The table gives calculated effective hole mass and band gap for 8 crystals that contain iodine. The calculations were done in GPAW at the GLLB-SC level. We did not relax the structures in this step. They had already been relaxed with PBE+D3(BJ).

```
crystal,structure,hole mass (mₑ),band gap (eV)
ZrZnI6,R3,0.686,2.44
SrPbPI,Pmm2,1.020,0.93
CdPb2I6,P3m1,0.849,2.95
SnPbI4,P2/m,0.738,3.10
Sb2Te2ICl,P3m1,0.673,1.13
Sb2IBrO2,P4mm,0.784,2.37
AuI,P4_2/ncm,0.513,2.18
Ca4PI5,I4/mmm,0.946,4.06
```

Knowing the effective hole mass of a crystal in this table does not tell us much about its band gap. Ca4PI5 comes out with the largest band gap in the table, 4.06 eV, while SrPbPI has the smallest, 0.93 eV.